### Distance to the site's neighbours and change in volume per atom of point defects in crystals that contain copper

We calculated the distance to the site's neighbours and change in volume per atom of 19 point defects in crystals that contain copper with PBEsol, running the calculations in the unnamed plane-wave code. The table gathers the results.

```
crystal     crystal structure                                                                 defect  mean distance to neighbours (Å)  change in volume (%)
NaCu7O4                  C2/m                                             Cl-doped, cell of 24 atoms                             2.41                   0.8
AlGaCu2O4                C2/m  Sn-doped, +2.4% biaxial strain in the (10-10) plane, cell of 32 atoms                             2.10                   3.2
Cu2HgSiTe4              I-42m                                             Br-doped, cell of 32 atoms                             2.87                   1.0
CuBSe2                  I-42d                                                                 25% Bi                             2.36                   8.6
MnCuO2                   C2/m                                             Mg-doped, cell of 36 atoms                             2.04                  -1.7
Cu4Pd                    C2/m                                             Au-doped, cell of 30 atoms                             2.61                   0.7
CaCu2O3                  Pmmn                                             Sc-doped, cell of 48 atoms                             2.14                  -1.7
Al6CuRh                P4/mmm                                             Sn-doped, cell of 32 atoms                             2.87                   1.5
LaInCu2               Heusler                                             Pt-doped, cell of 32 atoms                             2.95                   0.6
Al2CuAgTe4              I-42m                                             Ge-doped, cell of 32 atoms                             2.75                   0.7
Hf2Cu                  I4/mmm                      5.56% Zr, −0.8% biaxial strain in the (001) plane                             3.00                   0.1
CuPN2                   I-42d                                             Pd-doped, cell of 64 atoms                             2.17                   0.7
AlGaCu2S4               I-42m                                             Cl-doped, cell of 32 atoms                             2.55                   2.0
CuSn                NiAs type                                                               12.5% In                             2.70                  -0.5
NbCoCu                   Imma                                                               12.5% Mn                             2.79                  -1.1
Al2CuO4                spinel                                             Ag-doped, cell of 28 atoms                             2.09                   2.8
GaCuSe2                 I-42d                                                                 25% Tl                             2.66                   4.2
Al2Cu                  I4/mcm                                                                 25% Ir                             2.55                   2.3
Cu2ZnSnSe4              I-42m                                             Ti-doped, cell of 40 atoms                             2.42                  -1.2
```

Knowing the distance to the site's neighbours of a crystal in this table tells you little about its change in volume per atom. Averaged over the 3 crystals that contain selenium, the change in volume per atom is 3.9 %, compared with 0.7 % for the remaining crystals.